Worked example on films with (110) faces: ionisation energy and minimum direct gap

The values in the table were not taken from experiment but calculated with PBE+D3(BJ) in VASP: they gave the ionisation energy and minimum direct gap of 12 films with (110) faces. The structures used here had first been relaxed with a different method, PBEsol.

| crystal | crystal structure | film | ionisation energy (eV) | minimum direct gap (eV) |
|---|---|---|---|---|
| LaH3(110) | Fm-3m | 11.7 Å | 2.46 | 0.68 |
| GeSn(110) | zinc blende | 8.6 Å, H-capped | 4.48 | 0.81 |
| InAs(110) | zinc blende | 17.2 Å | 4.81 | 0.45 |
| TlCuSe2(110) | I-42d | 8.3 Å | 4.88 | 0.20 |
| GaAs(110) | zinc blende | 10.0 Å | 4.89 | 1.04 |
| BeO(110) | P4_2/mnm | 11.4 Å | 5.00 | 2.16 |
| SiC(110) | zinc blende | 6.2 Å, H-capped | 5.17 | 2.44 |
| KF(110) | rock salt | 5.6 Å | 5.44 | 4.37 |
| BP(110) | zinc blende | 14.4 Å | 5.48 | 1.36 |
| CsRbCl2(110) | P4/mmm | 13.5 Å | 5.74 | 4.63 |
| SiO2(110) | I-42d | 5.3 Å | 7.44 | 4.16 |
| GeO2(110) | rutile | 15.7 Å | 7.76 | 1.49 |

The table showed a tendency for the minimum direct gap to be larger in crystals whose ionisation energy was higher. For GeO2(110) compared with KF(110), the tendency was reversed. The ionisation energy was 7.76 eV against 5.44 eV, while the minimum direct gap was 1.49 eV against 4.37 eV, so GeO2(110) had the higher ionisation energy and still the smaller minimum direct gap. The crystals KF(110) and BP(110) had nearly the same ionisation energy, 5.44 eV and 5.48 eV, but clearly different minimum direct gaps, 4.37 eV and 1.36 eV. The 3 crystals that contain oxygen had a mean ionisation energy of 6.73 eV, against 4.82 eV for the rest.